For 6 crystals of two elements the table gives density of states near the Fermi level, Fermi velocity, density and bulk modulus. The numbers were calculated with LDA, run in CP2K 2026.2.

| crystal | structure | DOS within 0.2 eV of the Fermi level (states/eV per atom) | mean Fermi velocity (×10⁵ m/s) | density (g/cm³) | bulk modulus (GPa) |
|---|---|---|---|---|---|
| FeCo | WC type | 1.664 | 2.646 | 9.9 | 330.18 |
| MnZn3 | Cu3Au type | 0.523 | 5.074 | 8.3 | 119.61 |
| CuTe | NiAs type | 0.456 | 7.872 | 8.1 | 93.47 |
| Ge2Sn | P6/mmm | 0.442 | 13.192 | 7.0 | 67.59 |
| InP | NiAs type | 0.349 | 7.276 | 5.9 | 86.54 |
| SiSn | R-3m | 0.172 | 4.494 | 4.7 | 59.39 |

Sorted by density, the crystals stand in exactly the same order as sorted by density of states near the Fermi level. The highest density belongs to FeCo, at 9.9 g/cm³, and the lowest density to SiSn, at 4.7 g/cm³.